## Calculated density of states near the Fermi level and work function of films with (110) faces

The table lists the density of states near the Fermi level and work function of 9 films with (110) faces, calculated with rVV10 in VASP. These calculations used structures relaxed in advance with PBEsol.

\begin{tabular}{lrrrr}
\hline
crystal & crystal structure & film & DOS within 0.2 eV of the Fermi level (states/eV per atom) & work function (eV) \\
\hline
Co4PdIr(110) & – & 7 Å, Ir at the surface & 1.3 & 5.260 \\
Ta(110) & bcc & 18.5 Å & 1.3 & 4.976 \\
FeW3(110) & Fm-3m & 8.7 Å & 1.0 & 5.046 \\
Co4CuPd(110) & – & 7 Å, Cu at the surface & 0.9 & 4.909 \\
TiCu2Au(110) & P4/mmm & 8.9 Å & 0.9 & 4.693 \\
AlCo2Cu2(110) & Imm2 & 4.1 Å & 0.8 & 4.899 \\
Mn2CdSi(110) & P4/mmm & 7.7 Å & 0.7 & 4.601 \\
BaMnAu2(110) & P4/mmm & 9.7 Å & 0.7 & 2.887 \\
Al2CuRh(110) & P4/mmm & 8.4 Å & 0.4 & 4.824 \\
\hline
\end{tabular}

The 4 crystals that contain copper have a mean density of states near the Fermi level of 0.8 states/eV per atom, the others a mean of 1.0 states/eV per atom. Where the density of states near the Fermi level is higher, the work function is mostly larger too. TiCu2Au(110) and AlCo2Cu2(110) are one exception. TiCu2Au(110) has the higher density of states near the Fermi level of the two, 0.9 states/eV per atom compared with 0.8 states/eV per atom, while its work function, 4.693 eV, is smaller than that of AlCo2Cu2(110), 4.899 eV.